Calculated transverse speed of sound and lattice parameter c, crystals of space group Pnnm

For 12 crystals of space group Pnnm, the transverse speed of sound and lattice parameter c were calculated with PBE in CP2K and collected in the table below.

```json
[
  {"crystal": "PtAs2", "transverse speed of sound (km/s)": 2.642, "c (Å)": 3.91},
  {"crystal": "OsSe2", "transverse speed of sound (km/s)": 3.020, "c (Å)": 3.83},
  {"crystal": "RuSe2", "transverse speed of sound (km/s)": 3.282, "c (Å)": 3.80},
  {"crystal": "FeSe2", "transverse speed of sound (km/s)": 3.604, "c (Å)": 3.62},
  {"crystal": "FeS2", "transverse speed of sound (km/s)": 5.091, "c (Å)": 3.40},
  {"crystal": "RuSb2", "transverse speed of sound (km/s)": 3.007, "c (Å)": 3.26},
  {"crystal": "OsAs2", "transverse speed of sound (km/s)": 3.321, "c (Å)": 3.06},
  {"crystal": "RuAs2", "transverse speed of sound (km/s)": 3.615, "c (Å)": 3.01},
  {"crystal": "OsP2", "transverse speed of sound (km/s)": 4.159, "c (Å)": 2.95},
  {"crystal": "RuP2", "transverse speed of sound (km/s)": 4.811, "c (Å)": 2.91},
  {"crystal": "FeAs2", "transverse speed of sound (km/s)": 3.882, "c (Å)": 2.90},
  {"crystal": "FeP2", "transverse speed of sound (km/s)": 5.535, "c (Å)": 2.73}
]
```

- The largest lattice parameter c in the table belonged to PtAs2 (3.91 Å), the smallest to FeP2 (2.73 Å).
- A larger lattice parameter c tended to go with a lower transverse speed of sound in this table.
- Not every pair followed it. FeS2 had a larger lattice parameter c than RuAs2 (3.40 Å against 3.01 Å), but a transverse speed of sound of 5.091 km/s, which was higher than the 3.615 km/s of RuAs2.
- Along RuP2 2.91 Å, RuAs2 3.01 Å, RuSb2 3.26 Å, one element moved down its group while the others stayed the same, and each step raised the lattice parameter c.